For 14 films with (100) faces, the table gives ionisation energy and electron affinity. The values come from PBEsol calculations run in VASP 6.6.1. Geometries come from a prior relaxation with PBE.

| crystal | crystal structure | film | ionisation energy (eV) | electron affinity (eV) |
|---|---|---|---|---|
| Cs5Sr2BiSb2(100) | I4mm | 12.0 Å | 2.173 | 2.05 |
| Mg6SiGeSn(100) | Imm2 | 4.6 Å | 3.861 | 3.40 |
| LiBeAs(100) | P4/nmm | 7.5 Å | 4.166 | 2.90 |
| SrCaH4(100) | Pmn2_1 | 9.3 Å | 4.325 | 1.28 |
| Si3Ge2Sn(100) | Imm2 | 6.1 Å, H-capped | 4.588 | 3.58 |
| AlGa2SbAs2(100) | I-4m2 | 6.3 Å | 4.824 | 4.81 |
| Si5Ge2C(100) | I-4 | 13.2 Å | 4.888 | 4.49 |
| B2Te5(100) | I4/m | 12.0 Å | 5.100 | 4.51 |
| Sn2SeS(100) | Pmn2_1 | 8.2 Å | 5.105 | 4.20 |
| Zn5TeS4(100) | I-4m2 | 7.9 Å | 5.128 | 3.80 |
| Al2Ga3P5(100) | I-4m2 | 7.8 Å | 5.524 | 4.28 |
| AlGaO3(100) | C2/m | 11.9 Å | 7.165 | 4.15 |
| SnO2(100) | rutile | 9.7 Å | 8.024 | 6.61 |
| SiGeO4(100) | Cmmm | 12.3 Å | 8.075 | 5.66 |

On the whole, ionisation energy follows electron affinity: where the electron affinity is larger, the ionisation energy tends to be higher. The trend does not hold for AlGa2SbAs2(100) and AlGaO3(100). Although the electron affinity of AlGa2SbAs2(100) is larger (4.81 eV versus 4.15 eV), its ionisation energy is lower (4.824 eV versus 7.165 eV). Likewise, Si5Ge2C(100) has a larger electron affinity than Zn5TeS4(100), 4.49 eV compared with 3.80 eV, while its ionisation energy is lower, with 4.888 eV for Si5Ge2C(100) and 5.128 eV for Zn5TeS4(100). Ionisation energy ranges from 2.173 eV for Cs5Sr2BiSb2(100) up to 8.075 eV for SiGeO4(100).